For 14 crystals of space group P3m1, the formation energies given below were calculated with rev-vdW-DF2 using Quantum ESPRESSO 7.5. Only the mean atomic mass is taken from the formula. The other values are calculated.

\begin{tabular}{lrr}
\hline
crystal & mean atomic mass (u) & formation energy (eV/atom) \\
\hline
Ta4Ge3Pb4C5 & 114.41 & 0.81 \\
Si6Ge3Pb2C5 & 53.80 & 0.34 \\
WSnTe4 & 135.49 & 0.13 \\
AlB5P3N3 & 18.00 & -0.02 \\
Hf3Ta3Ge2C4 & 105.97 & -0.06 \\
Ga2In2SbAs3 & 89.45 & -0.17 \\
AlGe2SbTe5 & 103.56 & -0.17 \\
WSnSe4 & 103.07 & -0.21 \\
ZnPbTe2 & 131.94 & -0.26 \\
WSn2Se4S2 & 89.03 & -0.32 \\
Pt2Sn2Se7S & 101.04 & -0.36 \\
TaMo3Te5Se3 & 111.98 & -0.37 \\
SnPb2Te2Se & 144.55 & -0.42 \\
WSnS4 & 71.80 & -0.49 \\
\hline
\end{tabular}

In this table, the mean atomic mass and the formation energy show no clear relation. A mean formation energy of 0.36 eV/atom holds for the 3 crystals that contain carbon, against -0.24 eV/atom for the rest. The formation energy ranges from -0.49 eV/atom for WSnS4 to 0.81 eV/atom for Ta4Ge3Pb4C5.